**The band gaps of crystals that contain arsenic**

The table below holds the band gaps of 10 crystals that contain arsenic, obtained from SOGGA11 calculations performed in VASP 6.6.1. The column of mean atomic mass is derived from the formula alone.

```json
[
  {"crystal": "Lu2BiAs", "structure": "P4/nmm", "mean atomic mass (u)": 158.5, "band gap (eV)": 0.0},
  {"crystal": "TaAs", "structure": "rock salt", "mean atomic mass (u)": 127.9, "band gap (eV)": 0.0},
  {"crystal": "Hf3As4", "structure": "C2/m", "mean atomic mass (u)": 119.3, "band gap (eV)": 0.0},
  {"crystal": "NbAs", "structure": "I4_1md", "mean atomic mass (u)": 83.9, "band gap (eV)": 0.0},
  {"crystal": "ZnSnAs2", "structure": "I-42d", "mean atomic mass (u)": 83.5, "band gap (eV)": 0.2},
  {"crystal": "Zn2GeSnAs4", "structure": "I-4", "mean atomic mass (u)": 77.7, "band gap (eV)": 0.3},
  {"crystal": "ZnGeAs2", "structure": "I-42d", "mean atomic mass (u)": 72.0, "band gap (eV)": 0.5},
  {"crystal": "Ga3AlAs4", "structure": "Amm2", "mean atomic mass (u)": 67.0, "band gap (eV)": 0.9},
  {"crystal": "Ga4AsP3", "structure": "P-43m", "mean atomic mass (u)": 55.8, "band gap (eV)": 0.7},
  {"crystal": "CaAlAsO", "structure": "P6_3mc", "mean atomic mass (u)": 39.5, "band gap (eV)": 2.0}
]
```

In most cases, the band gap is smaller where the mean atomic mass is higher. Ga3AlAs4 departs from this trend: its mean atomic mass of 67.0 u exceeds the 55.8 u of Ga4AsP3, yet its band gap of 0.9 eV is larger than the 0.7 eV of Ga4AsP3.